Calculated values: change in volume per atom, distance to the site's neighbours and substitution energy of point defects in crystals that contain germanium

For 11 point defects in crystals that contain germanium, the change in volume per atom, distance to the site's neighbours and substitution energy were computed with rVV10 using the unnamed plane-wave code, and the results are given in the table.

```
crystal      crystal structure                      defect  change in volume (%)  mean distance to neighbours (Å)  substitution energy (eV)
Sc2Ge2Te5                P-3m1  Al-doped, cell of 36 atoms                  −0.5                             2.98                       0.0
GeBiTe3                  P-31m  Se-doped, cell of 30 atoms                  −0.7                             2.44                      −0.2
Ge2Sb2Te5                P-3m1  Pt-doped, cell of 36 atoms                  −2.4                             2.79                       0.5
AuGe2SbTe5                P3m1  Al-doped, cell of 36 atoms                   0.1                             2.90                      −0.4
GeBiSb3Se7                P3m1  Sn-doped, cell of 48 atoms                  −0.3                             2.97                      −0.1
MgGe2Br6                 P-3m1  In-doped, cell of 36 atoms                   0.7                             2.94                       0.1
GeAs2Te4                  R-3m  Br-doped, cell of 28 atoms                   1.1                             3.13                      −0.7
GeBi2Te4                   R3m  Au-doped, cell of 28 atoms                  −0.5                             2.75                       0.6
GeSnSe2                 Pmn2_1  As-doped, cell of 32 atoms                  −0.8                             2.62                       1.3
GeSb4Te7                 P-3m1  Si-doped, cell of 48 atoms                  −1.2                             3.06                       0.8
Sc2GeTe2Se2                R3m  Br-doped, cell of 28 atoms                   0.0                             2.81                      −0.3
```

Crystals with a larger change in volume per atom generally have a lower substitution energy. The tendency does not hold for In-doped MgGe2Br6 and Se-doped GeBiTe3: In-doped MgGe2Br6 has the larger change in volume per atom of the two, 0.7 % against −0.7 %, but its substitution energy, 0.1 eV, is higher than that of Se-doped GeBiTe3, −0.2 eV. At 1.3 eV, As-doped GeSnSe2 has the highest substitution energy in the table, and Br-doped GeAs2Te4, at −0.7 eV, has the lowest. Each defect is neutral, and its energy is taken relative to the pure elements with which atoms are exchanged.